**Computed mean nearest-neighbour distance and lattice parameter c of crystals with the rutile structure**

The values below were calculated, not measured. They cover mean nearest-neighbour distance and lattice parameter c for 10 crystals with the rutile structure and were obtained with revTPSS in VASP.

```
crystal  mean nearest-neighbour distance (Å)   c (Å)
RuSe2                                 2.4363  3.8403
ZrO2                                  2.1115  3.2656
HfO2                                  2.0869  3.2166
SnO2                                  2.0808  3.2430
NbO2                                  2.0382  2.9134
WO2                                   1.9788  2.6905
IrO2                                  1.9721  3.1895
RuO2                                  1.9423  3.1241
GeO2                                  1.8855  2.8869
SiO2                                  1.7707  2.6868
```

Of the crystals listed, RuSe2 had the largest mean nearest-neighbour distance, 2.4363 Å, and SiO2 the smallest mean nearest-neighbour distance, 1.7707 Å. Where the lattice parameter c was larger, the mean nearest-neighbour distance was mostly larger too.

Against this tendency, IrO2 had a larger lattice parameter c than NbO2 (3.1895 Å and 2.9134 Å) but a smaller mean nearest-neighbour distance (1.9721 Å and 2.0382 Å). RuO2 and WO2 were a further exception: RuO2 had the larger lattice parameter c (3.1241 Å against 2.6905 Å), yet its mean nearest-neighbour distance was smaller than that of WO2 (1.9423 Å against 1.9788 Å). Down the group (SiO2 1.7707 Å, GeO2 1.8855 Å, SnO2 2.0808 Å), the mean nearest-neighbour distance went up step by step.